### Table of volume per atom and band gap for crystals that contain cadmium

Using VASP 6.6.1 with LDA, we calculated the volume per atom and band gap of 8 crystals that contain cadmium. Here are the numbers. The mean atomic mass is not a calculated result. It follows directly from the formula.

```
crystal             volume per atom (Å³)  band gap (eV)  mean atomic mass (u)
CdO (rock salt)                    12.46           0.00                  64.2
CdC2 (I4/mmm)                      14.83           3.25                  45.5
SrCd3 (Fm-3m)                      23.56           0.00                 106.2
CsCdCl3 (P4/mmm)                   27.01           1.55                  70.3
CdSe (wurtzite)                    27.32           0.44                  95.7
CdSe (zinc blende)                 27.33           0.43                  95.7
SrCd (CsCl type)                   29.59           0.00                 100.0
SrCd3 (ReO3 type)                  66.43           0.00                 106.2
```

The volume per atom and the mean atomic mass mostly move together here. A crystal with a larger volume per atom usually also has a higher mean atomic mass. For CdSe (zinc blende) against SrCd3 (Fm-3m) it works the other way: the larger volume per atom belongs to CdSe (zinc blende) (27.33 Å³ against 23.56 Å³), but the mean atomic mass of CdSe (zinc blende) is lower (95.7 u against 106.2 u). Of all the crystals listed, SrCd3 (ReO3 type) has the largest volume per atom at 66.43 Å³, while CdO has the smallest at 12.46 Å³. If we take only the 3 crystals that contain strontium, the mean volume per atom is 39.86 Å³. For the rest it is 21.79 Å³. With LDA, the calculated volumes are usually a bit smaller than measured, and the densities correspondingly a bit higher.